**Results for crystals that contain molybdenum: minimum optical phonon frequency, density and mean nearest-neighbour distance**

UPET was used with PET-OMat-S+D3(BJ) to calculate the minimum optical phonon frequency, density and mean nearest-neighbour distance of 13 crystals that contain molybdenum. The table gives the results.

```json
[
  {"crystal": "WMoS4 (P-6m2)", "min. optical phonon at Γ (cm⁻¹)": 26, "density (g/cm³)": 6.4, "mean nearest-neighbour distance (Å)": 2.402},
  {"crystal": "WMo3Se2S6 (Cm)", "min. optical phonon at Γ (cm⁻¹)": 26, "density (g/cm³)": 6.3, "mean nearest-neighbour distance (Å)": 2.420},
  {"crystal": "Mo2TeSeS2 (Cm)", "min. optical phonon at Γ (cm⁻¹)": 110, "density (g/cm³)": 6.6, "mean nearest-neighbour distance (Å)": 2.475},
  {"crystal": "W2Mo2Te3S5 (Cm)", "min. optical phonon at Γ (cm⁻¹)": 66, "density (g/cm³)": 7.3, "mean nearest-neighbour distance (Å)": 2.478},
  {"crystal": "Mo4Te3SeS4 (Pm)", "min. optical phonon at Γ (cm⁻¹)": 19, "density (g/cm³)": 6.5, "mean nearest-neighbour distance (Å)": 2.485},
  {"crystal": "MoSi2 (P6_422)", "min. optical phonon at Γ (cm⁻¹)": 184, "density (g/cm³)": 6.4, "mean nearest-neighbour distance (Å)": 2.532},
  {"crystal": "W2MoSi6 (C222)", "min. optical phonon at Γ (cm⁻¹)": 148, "density (g/cm³)": 8.9, "mean nearest-neighbour distance (Å)": 2.543},
  {"crystal": "WMoTeSe3 (Pmn2_1)", "min. optical phonon at Γ (cm⁻¹)": 24, "density (g/cm³)": 8.5, "mean nearest-neighbour distance (Å)": 2.562},
  {"crystal": "Mo4Te3Se5 (P3m1)", "min. optical phonon at Γ (cm⁻¹)": 18, "density (g/cm³)": 7.6, "mean nearest-neighbour distance (Å)": 2.578},
  {"crystal": "Mo4Te4Se3S (P3m1)", "min. optical phonon at Γ (cm⁻¹)": 18, "density (g/cm³)": 7.5, "mean nearest-neighbour distance (Å)": 2.589},
  {"crystal": "MoTeSe (Pnma)", "min. optical phonon at Γ (cm⁻¹)": 23, "density (g/cm³)": 7.5, "mean nearest-neighbour distance (Å)": 2.590},
  {"crystal": "WMoTe2Se2 (Pm)", "min. optical phonon at Γ (cm⁻¹)": 88, "density (g/cm³)": 8.5, "mean nearest-neighbour distance (Å)": 2.593},
  {"crystal": "WMoTe2Se2 (Pmn2_1)", "min. optical phonon at Γ (cm⁻¹)": 21, "density (g/cm³)": 8.3, "mean nearest-neighbour distance (Å)": 2.611}
]
```

In density, W2MoSi6 leads the table with 8.9 g/cm³. WMo3Se2S6 comes last with 6.3 g/cm³. Crystals with a larger mean nearest-neighbour distance mostly have a higher density as well. MoTeSe is an exception. Its mean nearest-neighbour distance is larger than that of W2MoSi6, 2.590 Å against 2.543 Å. Yet its density is lower, 7.5 g/cm³ against 8.9 g/cm³. Of the crystals listed, 6 contain sulfur. Their density averages 6.8 g/cm³, against 8.0 g/cm³ for the others.